## Crystals that contain oxygen: effective electron mass, formation energy and minimum direct gap

Logged here are 15 crystals that contain oxygen with their effective electron mass, formation energy and minimum direct gap, computed at the RPBE level using VASP. The column of mean atomic mass comes from the chemical formula, not from the calculations.

```
crystal,electron mass (mₑ),formation energy (eV/atom),mean atomic mass (u),minimum direct gap (eV)
Ge2N2O (Cmc2_1),0.31,-0.3436,37.85,2.408
Ge2SnO6 (C222),0.38,-1.3641,40.00,2.346
Si2N2O (Cmc2_1),0.45,-1.4950,20.04,4.953
SnO2 (rutile),0.16,-1.5022,50.24,0.515
Ti2N2O (Cmc2_1),0.97,-1.7233,27.95,2.088
VInSi2O8 (I-4m2),2.20,-1.9481,29.16,1.028
TiAl2PbO6 (I-42m),1.64,-2.1690,40.50,1.535
ScVSi2O8 (I-4m2),2.61,-2.3984,23.34,1.004
BaTiAl2O6 (I-42m),1.65,-2.4775,33.52,1.822
SrTiAl2O6 (I-42m),1.50,-2.5975,28.54,1.605
SrMgTi2O6 (Fm-3m),0.61,-2.6333,30.37,1.866
CaTiAl2O6 (I-42m),1.42,-2.6349,23.79,1.555
Sc2SeO2 (I4/mmm),3.04,-2.7066,40.18,1.990
ZrHfTiGeO8 (I-4),2.83,-2.7071,43.18,3.389
Sc2SO2 (I4/mmm),5.00,-2.7090,30.79,2.294
```

By and large, the formation energy falls as the effective electron mass rises. Crystals whose effective electron mass is larger tend to have a formation energy that is lower. VInSi2O8 goes against this: its effective electron mass is larger than that of SrMgTi2O6 (2.20 mₑ against 0.61 mₑ), yet its formation energy is higher (−1.9481 eV/atom against −2.6333 eV/atom). Whether every crystal here can actually be made is not something these calculations tell us. Some are known only on paper.